Crystals with the Heusler structure that contain indium compared by lattice parameter a and Fermi velocity

Calculations with PBE, run in VASP, supplied the lattice parameter a and Fermi velocity of the 15 crystals with the Heusler structure that contain indium collected in the table below. One column stands apart: the mean atomic mass is read off the formula, not obtained from the calculations.

```
crystal   a (Å)  mean Fermi velocity (×10⁵ m/s)  mean atomic mass (u)
InAg2Au  6.7269                          12.845                   132
LiInAg2  6.6423                          12.219                    84
LiIn2Pd  6.6412                          10.424                    86
Li2MgIn  6.7123                           9.974                    38
LiIn2Ir  6.5376                           8.705                   107
YInCu2   6.6565                           6.749                    83
LiIn2Ru  6.5221                           6.328                    84
In2NiSn  7.0697                           5.798                   102
ScInNi2  6.2854                           4.880                    69
LuYIn2   7.4661                           4.428                   123
Li2LuIn  6.7734                           3.996                    76
TbInAu2  7.0421                           2.435                   167
Sr2LaIn  8.4899                           2.266                   107
Ba2NdIn  8.7176                           0.686                   133
Sr2SmIn  8.4835                           0.682                   110
```

Of all the crystals listed, InAg2Au has the highest Fermi velocity, namely 12.845 ×10⁵ m/s, and Sr2SmIn the lowest, namely 0.682 ×10⁵ m/s. The Fermi velocity and the lattice parameter a tend to pull in opposite directions: where the Fermi velocity is higher, the lattice parameter a is usually smaller. Not every crystal follows suit. Although InAg2Au exceeds ScInNi2 in Fermi velocity, with 12.845 ×10⁵ m/s against 4.880 ×10⁵ m/s, its lattice parameter a of 6.7269 Å is larger than that of ScInNi2, which is 6.2854 Å.